# Table of ionisation energy, minimum direct gap and electron affinity for sheets that contain selenium

This table collects calculated ionisation energy, minimum direct gap and electron affinity for 18 sheets that contain selenium, obtained with r2SCAN+rVV10 in VASP. A prior relaxation with rev-vdW-DF2 provided the crystal structures for these calculations.

```json
[
  {"crystal": "Sn2TeSe", "form": "2 layers", "ionisation energy (eV)": 4.4, "minimum direct gap (eV)": 0.827, "electron affinity (eV)": 3.5},
  {"crystal": "PtSnSe4", "form": "2 layers", "ionisation energy (eV)": 6.0, "minimum direct gap (eV)": 1.312, "electron affinity (eV)": 4.9},
  {"crystal": "ZrSn2Se6", "form": "2 layers", "ionisation energy (eV)": 6.2, "minimum direct gap (eV)": 0.993, "electron affinity (eV)": 5.7},
  {"crystal": "SnSe", "form": "2 layers", "ionisation energy (eV)": 4.6, "minimum direct gap (eV)": 1.226, "electron affinity (eV)": 3.5},
  {"crystal": "WSe2", "form": "parallel, Se over Se", "ionisation energy (eV)": 5.3, "minimum direct gap (eV)": 1.725, "electron affinity (eV)": 3.7},
  {"crystal": "B2SeC", "form": "2 layers", "ionisation energy (eV)": 4.0, "minimum direct gap (eV)": 3.174, "electron affinity (eV)": 3.4},
  {"crystal": "MgIn2Se4", "form": "2 layers", "ionisation energy (eV)": 5.6, "minimum direct gap (eV)": 0.948, "electron affinity (eV)": 4.7},
  {"crystal": "Sn2SeS", "form": "single layer", "ionisation energy (eV)": 4.5, "minimum direct gap (eV)": 1.322, "electron affinity (eV)": 3.4},
  {"crystal": "WMoSe4", "form": "single layer", "ionisation energy (eV)": 5.4, "minimum direct gap (eV)": 1.617, "electron affinity (eV)": 3.8},
  {"crystal": "Sb4Te5Se", "form": "2 layers", "ionisation energy (eV)": 4.9, "minimum direct gap (eV)": 0.478, "electron affinity (eV)": 4.4},
  {"crystal": "GeSe", "form": "4 layers", "ionisation energy (eV)": 4.7, "minimum direct gap (eV)": 1.083, "electron affinity (eV)": 3.7},
  {"crystal": "WTeSe", "form": "single layer", "ionisation energy (eV)": 5.0, "minimum direct gap (eV)": 1.309, "electron affinity (eV)": 3.7},
  {"crystal": "Ge3SnSe4", "form": "2 layers", "ionisation energy (eV)": 4.8, "minimum direct gap (eV)": 1.307, "electron affinity (eV)": 3.7},
  {"crystal": "Sc2Ge2Se5", "form": "single layer", "ionisation energy (eV)": 6.0, "minimum direct gap (eV)": 1.137, "electron affinity (eV)": 4.9},
  {"crystal": "Ti2Tl2AsPSe10", "form": "single layer", "ionisation energy (eV)": 5.9, "minimum direct gap (eV)": 1.272, "electron affinity (eV)": 4.8},
  {"crystal": "GeSnSe2", "form": "single layer", "ionisation energy (eV)": 4.9, "minimum direct gap (eV)": 1.385, "electron affinity (eV)": 3.9},
  {"crystal": "Ge4SeS3", "form": "single layer", "ionisation energy (eV)": 4.8, "minimum direct gap (eV)": 1.432, "electron affinity (eV)": 3.4},
  {"crystal": "Sb2Se3", "form": "2 layers", "ionisation energy (eV)": 5.2, "minimum direct gap (eV)": 1.099, "electron affinity (eV)": 4.3}
]
```

Where the ionisation energy is higher, the electron affinity is usually larger too. Compare WSe2 and Sb4Te5Se: the ionisation energy is 5.3 eV for WSe2 and 4.9 eV for Sb4Te5Se, yet the electron affinity of WSe2, 3.7 eV, is smaller than that of Sb4Te5Se, 4.4 eV.